### Results for crystals that contain germanium: density, Debye temperature and shear modulus

Below are calculated values of density, Debye temperature and shear modulus for 6 crystals that contain germanium. All calculations used r2SCAN in VASP 6.6.1.

<table>
<tr><th>crystal</th><th>density (g/cm³)</th><th>elastic Debye temperature (K)</th><th>shear modulus (GPa)</th></tr>
<tr><td>Sc3AlGe (Pm-3m)</td><td>3.10</td><td>422</td><td>43.5</td></tr>
<tr><td>CdGeP2 (I-42d)</td><td>4.56</td><td>344</td><td>39.2</td></tr>
<tr><td>TiGeO3 (cubic perovskite)</td><td>4.87</td><td>642</td><td>92.3</td></tr>
<tr><td>CuGePF (P4/mmm)</td><td>5.29</td><td>426</td><td>52.3</td></tr>
<tr><td>GeC (rock salt)</td><td>6.85</td><td>658</td><td>129.1</td></tr>
<tr><td>CaGe2PbO6 (Fm-3m)</td><td>7.42</td><td>619</td><td>128.5</td></tr>
</table>

The density ranges from 3.10 g/cm³ for Sc3AlGe to 7.42 g/cm³ for CaGe2PbO6. Crystals with a higher shear modulus mostly have a higher density as well. The tendency does not hold for Sc3AlGe and CdGeP2. Although Sc3AlGe has the higher shear modulus, 43.5 GPa against 39.2 GPa, its density of 3.10 g/cm³ is lower than the 4.56 g/cm³ of CdGeP2.